Table of electron affinity and band gap for films that contain phosphorus

Each of the 13 films that contain phosphorus in the table has its electron affinity and band gap from a calculation with PBEsol, run in Quantum ESPRESSO.

| crystal | crystal structure | film | electron affinity (eV) | band gap (eV) |
|---|---|---|---|---|
| Ga2InSbP2(11-20) | P3m1 | 8.1 Å | 4.06 | 0.8 |
| Ga2InP3(110) | Cmc2_1 | 3.9 Å | 3.59 | 2.1 |
| In4AsP2N(11-20) | R3m | 10.1 Å | 4.61 | 0.5 |
| CdSiP2(11-20) | R3m | 3.9 Å | 4.35 | 1.3 |
| AlP(110) | zinc blende | 3.9 Å | 3.86 | 2.2 |
| Li3AgPCl(11-20) | R3m | 3.5 Å | 2.10 | 1.3 |
| Al3In2P5(11-20) | R3m | 4.0 Å | 3.78 | 2.0 |
| Al2In3As2P3(010) | Cm | 4.1 Å | 3.72 | 1.8 |
| AlIn4P5(11-20) | R3m | 8.2 Å | 4.05 | 1.3 |
| Ga3In2P5(11-20) | R3m | 7.9 Å | 4.11 | 1.2 |
| AlInP2(11-20) | R3m | 10.0 Å | 4.46 | 1.0 |
| Sb2PClO(100) | P4/nmm | 3.9 Å | 4.22 | 0.7 |
| Al2GaInP4(010) | Cm | 5.9 Å | 5.05 | 0.5 |

The electron affinity and the band gap tend to move in opposite directions: a larger electron affinity usually comes with a smaller band gap. Compare AlP(110) with Li3AgPCl(11-20): a larger electron affinity for AlP(110) (3.86 eV against 2.10 eV) comes with a larger band gap (2.2 eV against 1.3 eV). The trend also fails for CdSiP2(11-20) relative to Ga2InSbP2(11-20). Although its electron affinity is larger (4.35 eV versus 4.06 eV), CdSiP2(11-20) has a band gap of 1.3 eV, which is larger than the 0.8 eV of Ga2InSbP2(11-20).